This table collects calculated ionisation energy, minimum direct gap and electron affinity for 18 films with (11-20) faces, obtained with LDA in CP2K 2026.2. Before these calculations, the structures were relaxed with PBEsol.

| crystal | crystal structure | film | ionisation energy (eV) | minimum direct gap (eV) | electron affinity (eV) |
|---|---|---|---|---|---|
| YAlO3(11-20) | R-3c | 5.3 Å | 6.700 | 3.97 | 2.7 |
| MgO(11-20) | wurtzite | 6.6 Å | 5.837 | 2.83 | 3.0 |
| SiGe3(11-20) | P3m1 | 9.9 Å, H-capped | 4.269 | 1.38 | 3.1 |
| AlN(11-20) | wurtzite | 6.2 Å | 6.080 | 2.89 | 3.2 |
| ZrSiC2(11-20) | R3m | 8.2 Å | 3.976 | 0.78 | 3.3 |
| CdTe(11-20) | wurtzite | 4.6 Å | 5.727 | 2.40 | 3.3 |
| ZnS(11-20) | P6_3mc | 7.6 Å | 6.207 | 2.59 | 3.6 |
| GaIn2As3(11-20) | P3m1 | 4.2 Å | 5.238 | 1.70 | 3.8 |
| Zn2SeS(11-20) | R3m | 7.8 Å | 5.890 | 2.12 | 3.8 |
| AlGa3As3P(11-20) | R3m | 4.0 Å | 5.485 | 1.86 | 3.8 |
| MgZnO2(11-20) | P3m1 | 4.9 Å | 5.965 | 2.12 | 3.8 |
| CuH(11-20) | wurtzite | 4.2 Å | 5.004 | 0.82 | 4.2 |
| VGaC2(11-20) | R3m | 8.2 Å | 4.671 | 0.67 | 4.2 |
| MgZn3O4(11-20) | R3m | 4.8 Å | 6.064 | 1.78 | 4.3 |
| InBP2(11-20) | R3m | 9.1 Å | 4.963 | 0.47 | 4.7 |
| AlIn2Sb2As(11-20) | P3m1 | 6.6 Å | 4.994 | 0.45 | 4.8 |
| GaInP2(11-20) | R3m | 6.0 Å | 5.470 | 0.63 | 5.0 |
| ZnCdO2(11-20) | P3m1 | 6.8 Å | 6.226 | 0.89 | 5.3 |

As a tendency, the ionisation energy increases with the minimum direct gap. An exception appears when CdTe(11-20) is compared with ZnCdO2(11-20). With a minimum direct gap of 2.40 eV against 0.89 eV, CdTe(11-20) has the larger minimum direct gap, while its ionisation energy (5.727 eV) is lower than that of ZnCdO2(11-20) (6.226 eV). The values of ionisation energy span from 6.700 eV for YAlO3(11-20) down to 3.976 eV for ZrSiC2(11-20).